The band gap, effective hole mass and effective electron mass reported here for 6 crystals of space group Cc are calculated values. They were obtained with VASP, using mBJ. All calculations were performed on structures previously relaxed with PBEsol.

```
crystal,band gap (eV),hole mass (mₑ),electron mass (mₑ)
BiSbSe3,0.6,0.55,0.478
SrGa2O4,5.2,2.03,0.468
Zn4SiS6,3.1,0.82,0.354
AlAgSeS,2.6,0.88,0.251
GaAgSeS,1.8,0.58,0.212
InAgSeS,1.2,0.46,0.178
```

Of the crystals listed, SrGa2O4 has the largest band gap (5.2 eV) and BiSbSe3 the smallest band gap (0.6 eV). Where the band gap is larger, the effective hole mass is mostly larger too. This trend is not followed by Zn4SiS6 and AlAgSeS. For Zn4SiS6, the band gap is 3.1 eV and the effective hole mass is 0.82 mₑ, while for AlAgSeS they are 2.6 eV and 0.88 mₑ. Thus the band gap of Zn4SiS6 is larger, but its effective hole mass is smaller.